## Point defects in crystals that contain silicon: calculated change in volume per atom and distance to the site's neighbours

We begin with a table of 10 point defects in crystals that contain silicon. It shows the change in volume per atom and distance to the site's neighbours of each crystal, calculated in GPAW 26.7.0 with LDA.

```
crystal  crystal structure                                                              defect  change in volume (%)  mean distance to neighbours (Å)
NiSi                 P2_13                                                              25% Al                 11.19                           2.4923
SiGe                  P3m1                                           S-doped, cell of 36 atoms                 -0.10                           2.4064
Si5Sn                 P3m1                                          Ga-doped, cell of 24 atoms                  0.25                           2.4375
Si7Ge6C                 Cm                                                            14.3% Ga                  0.82                           2.4281
WSi2                I4/mmm                                          Al-doped, cell of 27 atoms                  0.55                           2.6213
NbNiSi        half-Heusler                                                            12.5% Co                 -0.23                           2.3941
Si7Ge                P-42m  P-doped, +2.4% biaxial strain in the (001) plane, cell of 32 atoms                 -1.38                           2.3631
SiO2                 I-42d                                                              25% Li                 25.86                           1.8945
Si7Ge3                 R3m                                          Ga-doped, cell of 30 atoms                  0.42                           2.4068
Si2GeSn               P3m1                                          As-doped, cell of 32 atoms                  0.10                           2.5567
```

Among these crystals, the change in volume per atom is largest for SiO2 with 25% Li and smallest for P-doped Si7Ge, with values of 25.86 % and -1.38 % respectively. For the crystals listed, distance to the site's neighbours and change in volume per atom appear to be unrelated. Of the crystals in the table, 5 contain germanium. Their mean change in volume per atom is -0.03 %, whereas the remaining crystals have a mean of 7.52 %.